## Results for crystals of space group P-3m1: mean nearest-neighbour distance and density

For 11 crystals of space group P-3m1, the mean nearest-neighbour distance and density were calculated with OFR2 using VASP, and the table gives the results. The mean atomic mass is not a calculated result but follows from the formula.

```json
[
  {"crystal": "AlGaAg2O4", "mean nearest-neighbour distance (Å)": 1.9907, "mean atomic mass (u)": 47, "density (g/cm³)": 6.83},
  {"crystal": "Ba3CaRu2O9", "mean nearest-neighbour distance (Å)": 2.1387, "mean atomic mass (u)": 53, "density (g/cm³)": 6.51},
  {"crystal": "Ti3PO2", "mean nearest-neighbour distance (Å)": 2.2030, "mean atomic mass (u)": 34, "density (g/cm³)": 5.03},
  {"crystal": "Ti3AsO2", "mean nearest-neighbour distance (Å)": 2.2127, "mean atomic mass (u)": 42, "density (g/cm³)": 5.87},
  {"crystal": "Ti3SbO2", "mean nearest-neighbour distance (Å)": 2.2565, "mean atomic mass (u)": 50, "density (g/cm³)": 6.47},
  {"crystal": "AlGa2Co2", "mean nearest-neighbour distance (Å)": 2.3951, "mean atomic mass (u)": 57, "density (g/cm³)": 7.18},
  {"crystal": "Ba3CaRu2S9", "mean nearest-neighbour distance (Å)": 2.5504, "mean atomic mass (u)": 63, "density (g/cm³)": 4.58},
  {"crystal": "NiAuSn2", "mean nearest-neighbour distance (Å)": 2.6240, "mean atomic mass (u)": 123, "density (g/cm³)": 10.65},
  {"crystal": "PdPtTe4", "mean nearest-neighbour distance (Å)": 2.6986, "mean atomic mass (u)": 135, "density (g/cm³)": 9.19},
  {"crystal": "CdPb2SeS2", "mean nearest-neighbour distance (Å)": 2.8692, "mean atomic mass (u)": 112, "density (g/cm³)": 7.55},
  {"crystal": "La2Se3", "mean nearest-neighbour distance (Å)": 2.9682, "mean atomic mass (u)": 103, "density (g/cm³)": 5.88}
]
```

La2Se3 has the largest mean nearest-neighbour distance, 2.9682 Å, while AlGaAg2O4 has the smallest, 1.9907 Å. In most pairs, the crystal with the larger mean nearest-neighbour distance also has the higher mean atomic mass. The tendency fails for Ti3PO2 and AlGaAg2O4. Although Ti3PO2 has the larger mean nearest-neighbour distance, 2.2030 Å against 1.9907 Å, its mean atomic mass of 34 u is lower than the 47 u of AlGaAg2O4. In the series Ti3PO2 2.2030 Å, Ti3AsO2 2.2127 Å, Ti3SbO2 2.2565 Å, one element moves down a group, and the mean nearest-neighbour distance rises at each step. Such calculations leave open whether all of these crystals can be made. A few exist only on paper.